### Calculated values for crystals of space group Cc, volume per atom and density

Using PET-OMat-S in UPET 0.3.1, we computed the volume per atom and density of 6 crystals of space group Cc. The table summarizes what came out. The mean atomic mass is listed for reference only. It is taken from the formula and was not calculated.

```
crystal   volume per atom (Å³)  density (g/cm³)  mean atomic mass (u)
ZnP2O6                   14.11            2.921                 24.81
ScAlAsP                  24.76            2.982                 44.46
Si2GeN4                  10.37            4.230                 26.40
Cu2GeS3                  18.78            4.362                 49.32
Cu2GeSe3                 22.30            5.420                 72.77
Cu2GeTe3                 27.56            5.849                 97.09
```

The volume per atom spans a range from 10.37 Å³ for Si2GeN4 up to 27.56 Å³ for Cu2GeTe3. The table shows a positive tendency between volume per atom and mean atomic mass. A larger volume per atom mostly comes with a higher mean atomic mass.

A counterexample: ZnP2O6 (volume per atom 14.11 Å³, mean atomic mass 24.81 u) and Si2GeN4 (volume per atom 10.37 Å³, mean atomic mass 26.40 u). The volume per atom of ZnP2O6 is larger, yet its mean atomic mass is lower. The mean volume per atom is 22.88 Å³ among the 3 crystals that contain copper and 16.41 Å³ among those that do not. The series Cu2GeS3 18.78 Å³, Cu2GeSe3 22.30 Å³, Cu2GeTe3 27.56 Å³ replaces a single element by the next one down its group, and each replacement raises the volume per atom.